### Calculated change in volume per atom and distance to the site's neighbours for point defects in crystals that contain antimony

Below are 18 point defects in crystals that contain antimony with their change in volume per atom and distance to the site's neighbours. All values were calculated in VASP at the PBE level.

| crystal | crystal structure | defect | change in volume (%) | mean distance to neighbours (Å) |
|---|---|---|---|---|
| GaInSbAs | R3m | 25% Sn | 3.0 | 2.73 |
| AlGaSbP | P3m1 | Pb-doped, cell of 36 atoms | 2.3 | 2.82 |
| Ga3SbAsP | P3m1 | Te-doped, cell of 24 atoms | 1.4 | 2.73 |
| SbAs2Te3 | P3m1 | I-doped, cell of 36 atoms | 1.3 | 3.24 |
| In2SbP | Pmm2 | 12.5% Te | 0.9 | 2.94 |
| In3SbAs2 | I-4m2 | Te-doped, cell of 30 atoms | 0.8 | 2.94 |
| CaMn2Sb2 | P-3m1 | Bi-doped, cell of 30 atoms | 0.7 | 2.80 |
| Ga4SbAs3 | R3m | 6.25% Si | 0.4 | 2.47 |
| Al2In3SbAs4 | R3m | Si-doped, cell of 30 atoms | 0.3 | 2.54 |
| In2SbAs | P-4m2 | 12.5% Ge, +2% biaxial strain in the (001) plane | 0.2 | 2.70 |
| B2SbAs | P-4m2 | 10% Ge | 0.0 | 2.14 |
| Al3In3SbAs5 | Cm | 16.7% Zn | -0.2 | 2.51 |
| InB3Sb2P2 | Pm | 12.5% Se | -0.5 | 2.02 |
| Al2Ga2InSb5 | R3m | Se-doped, cell of 30 atoms | -0.5 | 2.73 |
| Al4B4Sb5As3 | P3m1 | Si-doped, cell of 48 atoms | -0.7 | 2.20 |
| Al2In2SbAs2P | Pm | 12.5% Mg | -0.9 | 2.69 |
| TaSbO5 | Pm | V-doped, cell of 28 atoms | -1.5 | 1.98 |
| AlGa2InSb4 | P3m1 | Ge-doped, cell of 32 atoms | -1.6 | 2.52 |

Of all entries, GaInSbAs with 25% Sn shows the largest change in volume per atom (3.0 %) and Ge-doped AlGa2InSb4 the smallest (-1.6 %). In crystals whose distance to the site's neighbours is larger, the change in volume per atom is mostly larger.

The trend fails for Se-doped Al2Ga2InSb5 and Ga4SbAs3 with 6.25% Si. Although the distance to the site's neighbours of Se-doped Al2Ga2InSb5 is larger (2.73 Å, against 2.47 Å), its change in volume per atom is smaller, at -0.5 % against 0.4 %. The same happens with Al2In2SbAs2P with 12.5% Mg against B2SbAs with 10% Ge. Al2In2SbAs2P with 12.5% Mg shows the larger distance to the site's neighbours, 2.69 Å to 2.14 Å, while its change in volume per atom of -0.9 % is smaller than the 0.0 % of B2SbAs with 10% Ge. Si-doped Al2In3SbAs4 and Ge-doped AlGa2InSb4 have nearly the same distance to the site's neighbours (2.54 Å and 2.52 Å) but clearly different changes in volume per atom (0.3 % and -1.6 %).